The table lists the isotopically pure lattice thermal conductivity at 300 K and lattice parameter a of 6 crystals of space group P-4m2 that contain phosphorus, calculated with PBEsol in the unnamed code.

```
crystal,"lattice thermal conductivity at 300 K, single isotopes (W/(m K))",a (Å)
In3AsP2,26.46,4.2079
Ga2SbP,23.83,4.0774
AlGaIn2P4,35.60,4.0004
Al2GaInP4,29.68,3.9311
Al3AsP2,37.60,3.9164
Ga3AsP2,34.78,3.8975
```

On the whole, the lattice parameter a fell as the isotopically pure lattice thermal conductivity at 300 K rose, though not in every case. A counterexample was In3AsP2 compared with Ga2SbP. Its isotopically pure lattice thermal conductivity at 300 K of 26.46 W/(m K) exceeded the 23.83 W/(m K) of Ga2SbP, but its lattice parameter a of 4.2079 Å was larger than the 4.0774 Å of Ga2SbP. Along Al3AsP2 3.9164 Å, Ga3AsP2 3.8975 Å, In3AsP2 4.2079 Å, with one element stepping down its group, the lattice parameter a went up at some steps and down at others. The lattice parameter a ranged from 3.8975 Å for Ga3AsP2 to 4.2079 Å for In3AsP2.